Calculated formation energy, mean nearest-neighbour distance and density of crystals of space group Pmma

Calculated values of the formation energy, mean nearest-neighbour distance and density follow for 11 crystals of space group Pmma. The method is LDA, and the program is SIESTA.

| crystal | formation energy (eV/atom) | mean nearest-neighbour distance (Å) | density (g/cm³) |
|---|---|---|---|
| TiPt | -0.9803 | 2.70 | 13.66 |
| BaSrPb2O6 | -2.0776 | 2.25 | 8.04 |
| WMoTe4 | -0.1136 | 2.72 | 8.98 |
| AgW | 0.6196 | 2.67 | 15.48 |
| CuAuSn2 | -0.0172 | 2.65 | 10.25 |
| PtMo | -0.3711 | 2.70 | 16.50 |
| SiSn | 0.1405 | 2.50 | 4.61 |
| IrW | -0.3299 | 2.70 | 21.54 |
| PtW | -0.2922 | 2.72 | 21.25 |
| Li2BiSbTe4 | -0.4105 | 3.00 | 6.31 |
| CaPbO2 | -2.3163 | 2.36 | 7.57 |

For these crystals, the formation energy gives no clear indication of the density. Mean formation energy: -0.0290 eV/atom for the 4 crystals that contain tungsten, -0.8618 eV/atom for the rest. Highest value of formation energy: AgW, 0.6196 eV/atom. Lowest value: CaPbO2, -2.3163 eV/atom.

The volumes from LDA usually lie slightly below measured values, so the densities lie slightly above them.